### Density of states near the Fermi level and surface energy of films with (100) faces that contain aluminium

For 17 films with (100) faces that contain aluminium, the table gives the density of states near the Fermi level and surface energy that PBEsol calculations in GPAW yield.

```
crystal           crystal structure    film  DOS within 0.2 eV of the Fermi level (states/eV per atom)  surface energy (J/m²)
Al3Sn(100)                   I4/mmm   6.4 Å                                                      0.437                  0.709
Al6Cu(100)                     C2/m   5.6 Å                                                      0.511                  1.102
Al3Cu2Ir(100)                  Cmmm   6.3 Å                                                      0.328                  1.412
Al3Cu4(100)                    C2/m  12.7 Å                                                      0.286                  1.531
Al2CoCu(100)                 Pmn2_1   8.3 Å                                                      0.380                  1.558
Al4CuPt(100)                   I422  12.2 Å                                                      0.409                  1.565
Al2Cu3(100)                    C2/m  10.6 Å                                                      0.297                  1.671
Al2NiPt(100)                   P2_1  14.2 Å                                                      0.292                  1.796
Al2CuPt(100)                   P2_1   9.5 Å                                                      0.373                  1.857
ZrHfAl6(100)                   I4mm   4.0 Å                                                      0.650                  1.881
Hf2Al3(100)                    Fdd2   4.7 Å                                                      0.818                  1.882
Al2CoNi(100)                   Pmma   8.1 Å                                                      0.473                  1.959
AlCoAg(100)                    I4mm   4.3 Å                                                      1.514                  2.028
Ti2AlCo4Ag(100)                Cmmm   6.0 Å                                                      0.669                  2.475
Al6Co2RhRu3(100)               P2/m  18.6 Å                                                      0.662                  2.544
AlCo2Ni(100)                 I4/mmm   7.0 Å                                                      1.291                  2.576
AlFe2B2(100)                   Cmmm   7.2 Å                                                      0.695                  3.296
```

The density of states near the Fermi level and the surface energy tend to rise together: a higher density of states near the Fermi level usually comes with a higher surface energy. The tendency does not hold for Al3Sn(100) and Al2NiPt(100). Although Al3Sn(100) has a higher density of states near the Fermi level (0.437 states/eV per atom against 0.292 states/eV per atom), its surface energy is lower than that of Al2NiPt(100) (0.709 J/m² against 1.796 J/m²). Crystals that contain copper, 7 in this table, reach a mean density of states near the Fermi level of 0.369 states/eV per atom, while the others average 0.750 states/eV per atom. The density of states near the Fermi level ranges from 0.286 states/eV per atom for Al3Cu4(100) to 1.514 states/eV per atom for AlCoAg(100).